# Results for films with (11-20) faces: maximum atomic spin moment, work function, mean nearest-neighbour distance and density of states near the Fermi level

The table lists the maximum atomic spin moment, work function, mean nearest-neighbour distance and density of states near the Fermi level of 7 films with (11-20) faces. All values were calculated with PBEsol in VASP 6.6.1.

\begin{tabular}{lrrrrrr}
\hline
crystal & crystal structure & film & max. spin moment of an atom (μB) & work function (eV) & mean nearest-neighbour distance (Å) & DOS within 0.2 eV of the Fermi level (states/eV per atom) \\
\hline
MnNiTe2(11-20) & R-3m & 7.6 Å & 3.96 & 4.58 & 2.5694 & 0.7 \\
CoCu(11-20) & R-3m & 6.1 Å & 1.80 & 4.61 & 2.3678 & 1.0 \\
CoRu(11-20) & R-3m & 7.7 Å & 1.46 & 4.53 & 2.4451 & 1.5 \\
CoAg2Sn2(11-20) & P-6m2 & 4.4 Å & 0.94 & 4.40 & 2.6416 & 0.9 \\
Ni(11-20) & hcp & 7.3 Å & 0.76 & 4.59 & 2.3548 & 1.7 \\
NiCu(11-20) & – & 7 Å, Cu at the surface & 0.52 & 4.54 & 2.3939 & 1.0 \\
KTiSe2(11-20) & R3m & 5.6 Å & 0.21 & 3.24 & 2.6628 & 0.4 \\
\hline
\end{tabular}

The work function ranges from 3.24 eV for KTiSe2(11-20) to 4.61 eV for CoCu(11-20). The mean nearest-neighbour distance and the work function tend to move in opposite directions. Where the mean nearest-neighbour distance is larger, the work function is mostly smaller. MnNiTe2(11-20) does not fit the pattern when set beside CoRu(11-20). Its mean nearest-neighbour distance is larger (2.5694 Å against 2.4451 Å). Its work function is larger (4.58 eV against 4.53 eV).